Computed density of states near the Fermi level and work function for films with (10-10) faces that contain tin

We calculate density of states near the Fermi level and work function for 7 films with (10-10) faces that contain tin with PBE, running Quantum ESPRESSO, and list the results below. Before these calculations, another method, PBEsol, relaxes the crystal structures.

| crystal | crystal structure | film | DOS within 0.2 eV of the Fermi level (states/eV per atom) | work function (eV) |
|---|---|---|---|---|
| ZnNiSn2(10-10) | – | 7 Å, Sn at the surface | 0.559 | 4.2 |
| CuAu2Sn(10-10) | – | 8 Å, Cu at the surface | 0.298 | 4.8 |
| Al2NiCu2Sn(10-10) | – | 7 Å, Sn at the surface | 0.307 | 4.3 |
| Au2PdSn(10-10) | – | 8 Å, Pd at the surface | 0.411 | 5.0 |
| IrSn(10-10) | NiAs type | 6.9 Å | 0.475 | 4.4 |
| AuSn(10-10) | – | 8 Å, Sn at the surface | 0.491 | 4.2 |
| AgAu2Sn(10-10) | – | 8 Å, Ag at the surface | 0.411 | 4.4 |

We see a general tendency for a higher density of states near the Fermi level to go with a smaller work function. Au2PdSn(10-10) and Al2NiCu2Sn(10-10) do not fit the tendency. With the higher density of states near the Fermi level (0.411 states/eV per atom against 0.307 states/eV per atom), Au2PdSn(10-10) still has the larger work function (5.0 eV against 4.3 eV). For the density of states near the Fermi level, ZnNiSn2(10-10) leads the table with 0.559 states/eV per atom, and CuAu2Sn(10-10) comes last with 0.298 states/eV per atom.